**Results for crystals that contain iron: Fermi velocity, mean nearest-neighbour distance and density of states near the Fermi level**

Listed below are 12 crystals that contain iron with their Fermi velocity, mean nearest-neighbour distance and density of states near the Fermi level, as obtained from LDA calculations in CP2K.

| crystal | mean Fermi velocity (×10⁵ m/s) | mean nearest-neighbour distance (Å) | DOS within 0.2 eV of the Fermi level (states/eV per atom) |
|---|---|---|---|
| MnFeTeSe (Pmm2) | 3.8 | 2.40 | 0.502 |
| FeN (zinc blende) | 3.8 | 1.79 | 0.634 |
| Fe3Si (Fm-3m) | 2.7 | 2.38 | 0.718 |
| AlFe2Si (Heusler) | 3.4 | 2.38 | 0.735 |
| FeSe (zinc blende) | 4.1 | 2.23 | 0.850 |
| FeCo (Cmmm) | 3.7 | 2.39 | 0.859 |
| FeAs (NiAs type) | 3.2 | 2.38 | 0.892 |
| FeNiTe2 (P-3m1) | 2.9 | 2.58 | 0.976 |
| FeSe (NiAs type) | 3.0 | 2.46 | 1.041 |
| FeTe2 (CdI2 type) | 2.4 | 2.55 | 1.142 |
| FeNi (CsCl type) | 2.7 | 2.41 | 1.553 |
| FeNiSb (half-Heusler) | 1.8 | 2.48 | 1.788 |

Of all entries, FeNiSb has the highest density of states near the Fermi level, at 1.788 states/eV per atom, and MnFeTeSe the lowest, at 0.502 states/eV per atom. Crystals with a higher density of states near the Fermi level tend to have a lower Fermi velocity. One deviation is found for FeAs and Fe3Si. The density of states near the Fermi level is 0.892 states/eV per atom for FeAs and 0.718 states/eV per atom for Fe3Si, while the Fermi velocity is 3.2 ×10⁵ m/s and 2.7 ×10⁵ m/s, so the Fermi velocity of FeAs is higher despite its higher density of states near the Fermi level. Averaged over the 3 crystals that contain nickel, the density of states near the Fermi level is 1.439 states/eV per atom. For the other crystals the average is 0.819 states/eV per atom.